### Mean nearest-neighbour distance and surface energy for a set of films with (11-20) faces

This table collects mean nearest-neighbour distance and surface energy for 9 films with (11-20) faces, each calculated with PET-MAD-S 1.6 in UPET 0.3.1.

```
crystal	crystal structure	film	mean nearest-neighbour distance (Å)	surface energy (J/m²)
K4BeAsP(11-20)	R3m	11.3 Å	2.6826	0.35
ZnGeN2(11-20)	R3m	8.1 Å	1.8412	1.39
AlAg(11-20)	WC type	7.3 Å	2.7071	1.03
TiTl2F6(11-20)	P-3m1	8.8 Å	2.0576	0.26
VSiC2(11-20)	P3m1	4.7 Å	1.8354	2.36
CdSnTe2(11-20)	R-3m	4.4 Å	2.8397	0.14
SiC2(11-20)	P-3m1	5.8 Å	1.5698	1.29
Al2CS(11-20)	R-3m	6.4 Å	2.0744	1.61
CsNaCl2(11-20)	R-3m	4.4 Å	2.8386	0.16
```

VSiC2(11-20) and CdSnTe2(11-20) mark the two ends of the range in surface energy, with 2.36 J/m² and 0.14 J/m². As a rule, the entries with a larger mean nearest-neighbour distance are those with a lower surface energy. The trend does not hold for AlAg(11-20) and TiTl2F6(11-20). Although the mean nearest-neighbour distance of AlAg(11-20) is larger (2.7071 Å versus 2.0576 Å), its surface energy is higher (1.03 J/m² versus 0.26 J/m²). A mean surface energy of 1.75 J/m² holds for the 3 crystals that contain carbon, against 0.55 J/m² for the rest. Similar mean nearest-neighbour distances (2.0576 Å for TiTl2F6(11-20), 2.0744 Å for Al2CS(11-20)) do not bring similar surface energies here: 0.26 J/m² against 1.61 J/m².